A table of shear modulus, minimum optical phonon frequency, transverse speed of sound and elastic constant C33 for crystals that contain thallium

This table gives calculated values of shear modulus, minimum optical phonon frequency, transverse speed of sound and elastic constant C33 for 15 crystals that contain thallium. The calculations were done with PET-OMat-S in UPET.

| crystal | shear modulus (GPa) | min. optical phonon at Γ (cm⁻¹) | transverse speed of sound (km/s) | C33 (GPa) |
|---|---|---|---|---|
| TlSbTe2 (R-3m) | 13 | 32.9 | 1.37 | 34 |
| TlBiTe2 (R-3m) | 14 | 34.4 | 1.35 | 35 |
| RbTl6Au4 (P-6m2) | 6 | 16.9 | 0.75 | 37 |
| Tl2GeTe (I-42d) | 14 | 24.8 | 1.42 | 41 |
| LaTlSe2 (R-3m) | 18 | 38.3 | 1.70 | 49 |
| AlTlSeS (P4/mmm) | 15 | -196.5 | 1.59 | 50 |
| ScTlAg2S4 (I-4) | 10 | 27.0 | 1.40 | 58 |
| ScTlTe2 (R-3m) | 21 | 43.0 | 1.82 | 59 |
| Tl3Ru (P4_2/mnm) | 33 | 23.7 | 1.66 | 88 |
| Tl4C3 (R-3m) | 28 | -50.0 | 1.66 | 89 |
| Ga2TlP3 (I-4m2) | 36 | 50.1 | 2.63 | 95 |
| ScTl3C3 (P6_3/mmc) | 37 | -160.2 | 1.97 | 99 |
| TlMo6Te8 (R-3) | 22 | 31.3 | 1.72 | 112 |
| Ti3V3Tl2C2 (P-4m2) | 54 | 86.2 | 2.54 | 245 |
| Cr4GaTlC2 (P-6m2) | 82 | 52.5 | 3.09 | 249 |

Of the crystals in the table, Cr4GaTlC2 has the highest elastic constant C33, at 249 GPa, and TlSbTe2 has the lowest, at 34 GPa. As a rule, crystals with a higher shear modulus also have a higher elastic constant C33, though there are exceptions.

Compared with ScTlAg2S4, TlBiTe2 has the higher shear modulus (14 GPa against 10 GPa), yet its elastic constant C33 of 35 GPa is lower than the 58 GPa of ScTlAg2S4. We see this again for TlSbTe2 and RbTl6Au4. Here TlSbTe2 has the higher shear modulus, 13 GPa compared with 6 GPa for RbTl6Au4. Even so, its elastic constant C33 is lower, at 34 GPa as opposed to 37 GPa. The mean elastic constant C33 is 170 GPa for the 4 crystals that contain carbon, and 60 GPa for those that do not. The phonon frequencies are given in the table, and negative entries deserve a closer look. Each one stands for an imaginary frequency, and the presence of such a frequency means the structure is not stable in this form.